## Crystals of space group Immm that contain hydrogen, calculated density and volume per atom

The table lists density and volume per atom for 15 crystals of space group Immm that contain hydrogen, calculated with PBE in VASP 6.6.1. Mean atomic mass is not a calculated result. It follows from the formula.

```
crystal  density (g/cm³)  volume per atom (Å³)  mean atomic mass (u)
K3HF4               2.47                 16.30                    24
NaOs2H6             9.90                  7.63                    45
LaH                 6.37                 18.23                    70
Hf2H5               7.63                 11.26                    52
Li3BH6              0.76                  8.19                     4
KAlH5               1.08                 15.57                    10
LiH2                0.75                  6.61                     3
Li2H3               0.79                  7.07                     3
AlB2H2              2.17                  7.74                    10
Hf3H4              11.66                 10.98                    77
BeH2                0.92                  6.64                     4
NaBeH2              1.29                 10.94                     9
LiTmH4              5.88                  8.47                    30
SnH2                5.11                 13.07                    40
MgH2                1.63                  8.92                     9
```

A higher mean atomic mass generally goes with a higher density here, though not in every case. LaH and NaOs2H6 go against this: LaH has the higher mean atomic mass (70 u against 45 u) but the lower density (6.37 g/cm³ against 9.90 g/cm³). Although its atoms are heavier, LaH is less dense than NaOs2H6. The reason is its larger volume per atom, 18.23 Å³ against 7.63 Å³. The density of Hf3H4, 11.66 g/cm³, is the highest in the table. That of LiH2, 0.75 g/cm³, is the lowest. PBE tends to give slightly larger volumes than measured. Densities are then slightly too low.